### Films that contain gallium: electron affinity and band gap

The table covers 7 films that contain gallium. Each row gives the electron affinity and band gap as calculated with WC in GPAW. The crystal structures were relaxed with PBE beforehand, and these calculations use those geometries.

```
crystal,crystal structure,film,electron affinity (eV),band gap (eV)
Ga3In2P5(100),Imm2,4.0 Å,3.7,1.89
Ga2SbAs(11-20),R3m,6.4 Å,4.6,0.18
AlGaPN(11-20),R3m,5.3 Å,4.7,0.62
Ga2AsP(11-20),R3m,4.0 Å,3.7,1.76
GaAs(110),zinc blende,12.2 Å,4.0,0.88
Ga5AsP4(010),Cm,5.9 Å,4.9,0.43
GaP(10-10),wurtzite,13.4 Å,4.0,1.31
```

There is a tendency for the band gap to be smaller where the electron affinity is larger. The trend breaks for AlGaPN(11-20) and Ga2SbAs(11-20). Although AlGaPN(11-20) has the larger electron affinity of the two (4.7 eV and 4.6 eV), its band gap is larger, at 0.62 eV against 0.18 eV.